**Calculated defect formation energy and maximum shift of a host atom of point defects in crystals that contain magnesium**

This table gives the defect formation energy and maximum shift of a host atom of 7 point defects in crystals that contain magnesium. The values come from PET-MAD-S 1.6+D3(BJ) calculations run in UPET.

\begin{tabular}{lrrrr}
\hline
crystal & crystal structure & defect & defect formation energy (eV) & max. shift of a host atom (Å) \\
\hline
MgGaInTe4 & I-4 & In-on-Ga antisite, cell of 35 atoms & -0.1 & 0.1 \\
MgMoH2O5 & P-1 & Mg vacancy, cell of 35 atoms & 9.1 & 2.4 \\
MgZn6Te7 & R3m & Te interstitial, cell of 43 atoms & 1.9 & 1.1 \\
Mg2ZrTiS6 & R3 & Mg-on-Zr antisite, cell of 40 atoms & 3.6 & 0.1 \\
MgSc2S4 & spinel & S vacancy, cell of 27 atoms & 4.9 & 0.4 \\
Mg2Zn3S5 & R3m & Zn-on-Mg antisite (site 2 of 2), cell of 30 atoms & 1.3 & 0.1 \\
Mg3Zn2S5 & I4/mmm & Mg vacancy (site 2 of 2), cell of 49 atoms & 5.1 & 0.2 \\
\hline
\end{tabular}

A higher defect formation energy tends to go with a larger maximum shift of a host atom. The rule does not hold for every pair. The Mg vacancy in Mg3Zn2S5 and the Te interstitial in MgZn6Te7 form an exception. The defect formation energy of the Mg vacancy in Mg3Zn2S5 is 5.1 eV, against 1.9 eV for the Te interstitial in MgZn6Te7. The maximum shift of a host atom of the Mg vacancy in Mg3Zn2S5 is 0.2 Å, which is smaller than the 1.1 Å of the Te interstitial in MgZn6Te7. The defects carry no charge. Atoms are exchanged with the pure elements in the energy calculation.